## Crystals that contain germanium: maximum zone-centre phonon frequency without LO shift and shear modulus

Using UPET with PET-OMAD-S, we computed the maximum zone-centre phonon frequency without LO shift and shear modulus of 9 crystals that contain germanium. The table gives the values.

```
crystal	structure	max. phonon at Γ, no LO shift (cm⁻¹)	shear modulus (GPa)
HfTiSi2Ge2	F222	327.65	86
PdPt3Si2Ge2	Pm	375.23	59
Ge3TeSe2	P2/m	184.22	31
HfTiGe2	Pmma	274.70	47
Mg4Si2GeSnN8	P1	835.51	84
Ge2B13	R-3m	956.28	88
NaLiGe2	C2	410.22	12
WMoSi2Ge2	Cmmm	375.13	148
Si2Ge3Sn	I-4m2	375.72	32
```

The maximum zone-centre phonon frequency without LO shift did not follow the shear modulus in any clear way here. Ge2B13 came out with the highest maximum zone-centre phonon frequency without LO shift, 956.28 cm⁻¹, while Ge3TeSe2 had the lowest maximum zone-centre phonon frequency without LO shift, 184.22 cm⁻¹.